Here we look at 15 point defects in crystals that contain bismuth. For each one, the table gives the outward shift of the neighbours, defect formation energy and maximum shift of a host atom, calculated with PET-MAD-S 1.6+D3(BJ) using UPET.

| crystal | crystal structure | defect | mean outward shift of neighbours (Å) | defect formation energy (eV) | max. shift of a host atom (Å) |
|---|---|---|---|---|---|
| Bi2Sb2Te5S | Cm | Te vacancy (site 1 of 5), cell of 29 atoms | -0.2 | 1.620 | 0.2 |
| Bi4Se3 | R-3m | Se vacancy (3-fold site), +0.8% biaxial strain in the (0001) plane, cell of 27 atoms | -0.2 | 1.138 | 0.2 |
| BiSb | R3m | Bi vacancy, cell of 31 atoms | -0.1 | 1.927 | 0.4 |
| Bi4Te3Se3 | R3m | Se vacancy (site 1 of 3), cell of 29 atoms | 0.0 | 2.235 | 0.1 |
| Bi3SbTe6 | R3m | Bi vacancy (site 1 of 3), cell of 29 atoms | 0.0 | 2.353 | 0.3 |
| Bi3Sb3Te8Se | Cm | Sb-on-Bi antisite (site 2 of 3), cell of 30 atoms | 0.0 | 0.360 | 0.1 |
| Bi2Sb2Te3Se3 | R3m | Sb-on-Bi antisite (next to 3 Se and 3 Te), cell of 30 atoms | 0.0 | 0.326 | 0.1 |
| BiSb3Te6 | Cm | Sb vacancy (site 3 of 3), cell of 29 atoms | 0.0 | 1.600 | 0.2 |
| BiSb3Te3Se3 | R3m | Sb vacancy (site 1 of 3), cell of 29 atoms | 0.0 | 1.738 | 0.2 |
| BiSbTe2Se | R3m | Bi-on-Sb antisite, cell of 35 atoms | 0.0 | -0.402 | 0.1 |
| BiSb3Te4Se2 | R3m | Bi-on-Sb antisite (site 2 of 3), cell of 30 atoms | 0.0 | -0.382 | 0.1 |
| BiSbTe3 | Cm | Bi-on-Sb antisite (site 3 of 3), cell of 30 atoms | 0.0 | -0.332 | 0.1 |
| BiSbTe2S | R3m | Sb-on-S antisite, cell of 35 atoms | 0.1 | 1.528 | 0.1 |
| SrBiS2F | – | F vacancy, sheet, cell of 19 atoms | 0.2 | 5.350 | 0.3 |
| Bi2Se3 | Pnma | Se vacancy (site 2 of 3), cell of 39 atoms | 0.2 | 1.017 | 0.3 |

Crystals with a larger maximum shift of a host atom mostly have a higher defect formation energy as well. Here is one case that does not fit: the maximum shift of a host atom is 0.3 Å for the Se vacancy in Bi2Se3 and 0.1 Å for the Se vacancy in Bi4Te3Se3, while the defect formation energy is 1.017 eV for the Se vacancy in Bi2Se3 and 2.235 eV for the Se vacancy in Bi4Te3Se3, so the Se vacancy in Bi2Se3 has the lower defect formation energy of the two. The defect formation energy runs from -0.402 eV for the Bi-on-Sb antisite in BiSbTe2Se up to 5.350 eV for the F vacancy in SrBiS2F.